For 10 crystals of space group P6_3/mmc, the table gives the band gaps as calculated with HSE03 in VASP. The structures had been relaxed with PBEsol before these calculations. Unlike the other columns, the mean atomic mass follows directly from the formula.

```
crystal    mean atomic mass (u)  band gap (eV)
BaHCl                      57.9            4.0
K3Mo2BrO7                  38.5            4.1
TiO2                       26.6            4.7
PbHCl                      81.2            0.0
Zr2SN2                     48.5            1.2
AlCuO2                     30.6            3.3
MgO                        20.2            4.7
BaS                        84.7            3.2
SrHCl                      41.4            4.6
GaCuO2                     41.3            2.2
```

The crystals with a larger band gap mostly have a lower mean atomic mass. BaHCl runs against this tendency: its band gap is larger than that of GaCuO2 (4.0 eV vs. 2.2 eV), but its mean atomic mass is higher (57.9 u vs. 41.3 u). Likewise, SrHCl has a larger band gap than AlCuO2 (4.6 eV vs. 3.3 eV) but a higher mean atomic mass (41.4 u vs. 30.6 u).